**Calculated mean nearest-neighbour distance and surface energy for films that contain gallium**

This table covers 12 films that contain gallium and gives mean nearest-neighbour distance and surface energy for each. The values come from PET-MAD-S 1.6 calculations run in UPET.

| crystal | crystal structure | film | mean nearest-neighbour distance (Å) | surface energy (J/m²) |
|---|---|---|---|---|
| GaInSb2(11-20) | P3m1 | 6.8 Å | 2.6842 | 0.45 |
| Ga2Au(111) | antifluorite | 7.0 Å | 2.6094 | 0.77 |
| Ga2Pt(110) | antifluorite | 10.5 Å | 2.5365 | 1.07 |
| Al3GaSb3P(010) | Cm | 8.5 Å | 2.5039 | 0.63 |
| Ga3In2As5(11-20) | R3m | 8.2 Å | 2.4925 | 0.58 |
| Ga5InAs6(010) | Cm | 12.2 Å | 2.4550 | 0.64 |
| AlGa2SbP2(11-20) | P3m1 | 4.1 Å | 2.3528 | 0.57 |
| GaCuAsBr(11-20) | R3m | 8.1 Å | 2.3399 | 0.44 |
| GaP(110) | zinc blende | 7.8 Å | 2.3312 | 0.87 |
| Ga3As2N(100) | Imm2 | 7.6 Å | 2.0879 | 0.57 |
| Sc2GaN3(10-10) | P-3m1 | 8.1 Å | 2.0181 | 3.06 |
| Ga2O3(100) | C2/m | 6.0 Å | 1.8620 | 0.62 |

No crystal in the table exceeds GaInSb2(11-20) in mean nearest-neighbour distance, at 2.6842 Å. None falls below Ga2O3(100), at 1.8620 Å. Surface energy and mean nearest-neighbour distance show no clear relation in this table.